### Calculated Poisson's ratio, elastic constant C44, volume per atom and minimum direct gap for crystals of three elements

Entries: 18 crystals of three elements. For each, Poisson's ratio, elastic constant C44, volume per atom and minimum direct gap as calculated with PBE (unnamed code).

```
crystal   structure  Poisson's ratio  C44 (GPa)  volume per atom (Å³)  minimum direct gap (eV)
WPbO4      I4_1/amd             0.37         15                  18.0                    3.780
AlGa4P5       I-4m2             0.23         63                  20.9                    1.621
Al3As2P        P3m1             0.26         37                  22.6                    2.029
AlInAs2       P-4m2             0.27         41                  26.3                    0.483
Al3GaO6         R-3             0.25         79                   9.6                    4.606
MgGeO3          R-3             0.26         76                  10.1                    3.810
InBO3          R-3c             0.30         61                  10.9                    3.028
GaAlN2        P-4m2             0.25        158                  11.2                    2.645
CuInS2     P6_3/mmc             0.38          5                  23.6                    0.952
YInN2        P4/nmm             0.24        112                  14.0                    0.820
Al2AsP          R3m             0.26         38                  22.1                    2.125
AlCuSe2       I-42d             0.30         39                  22.2                    0.842
LiBiTe2        R-3m             0.26         16                  30.0                    1.093
Al3In2N5       R-3m             0.24        120                  10.3                    2.114
LiNbO3          R-3             0.32         16                  11.5                    3.964
Mg4ZnO5        R-3m             0.24         81                   9.7                    3.247
Mg3ZnSe4      P-43m             0.33         25                  26.1                    2.082
Si2PbN4       I-42d             0.29        120                  12.1                    0.985
```

Where the elastic constant C44 is higher, the Poisson's ratio is mostly lower. Counterexample: elastic constant C44 of Si2PbN4 is higher than that of AlGa4P5 (120 GPa, 63 GPa), yet the Poisson's ratio of Si2PbN4 is higher (0.29, 0.23). Range of Poisson's ratio: from 0.23 for AlGa4P5 to 0.38 for CuInS2.